### Crystals of space group R-3m that contain oxygen: band gaps

This table holds calculated band gaps for 7 crystals of space group R-3m that contain oxygen. The method was BLYP, and the program VASP 6.6.1. Structural relaxation had been carried out earlier with PBEsol, not with the method of these calculations. The column for mean atomic mass is obtained from the formula of each crystal and not from the calculations. Not all of these crystals are known to be obtainable. Such calculations cannot decide this, and some exist only in calculation.

```
crystal	mean atomic mass (u)	band gap (eV)
InCu3O2	56.24	0.00
VPbO2	72.53	0.00
VSnO2	50.41	0.00
BaSrO2	64.24	2.73
Zn2Al3InO8	32.47	3.02
Zn2Al3GaO8	29.24	3.82
ScZn2Al3O8	27.48	3.85
```

A larger band gap mostly goes together with a lower mean atomic mass in this table. Compared with VSnO2, BaSrO2 has a larger band gap, 2.73 eV against 0.00 eV. Its mean atomic mass, however, is higher: 64.24 u against 50.41 u. The mean band gap is 3.56 eV among the 3 crystals that contain zinc and 0.68 eV among the remainder.